The table below lists the band gap and volume per atom of 9 crystals of space group R-3m that contain sulfur. All values were calculated with PBE in VASP 6.6.1.

```
crystal	band gap (eV)	volume per atom (Å³)
Pb7Se5S2	0.44	29.16
Sn2TeS	0.00	28.55
Sn5Se3S2	0.00	26.64
HgPb3S4	0.66	25.63
ZrSn3S8	0.66	24.44
NaInS2	1.82	21.58
KCrS2	1.20	20.63
Ti3PtS8	0.16	19.86
Zn2SeS	0.00	17.97
```

The 3 crystals that contain selenium have a mean band gap of 0.15 eV, while the others have a mean band gap of 0.75 eV. Knowing the band gap of a crystal here does not say much about its volume per atom.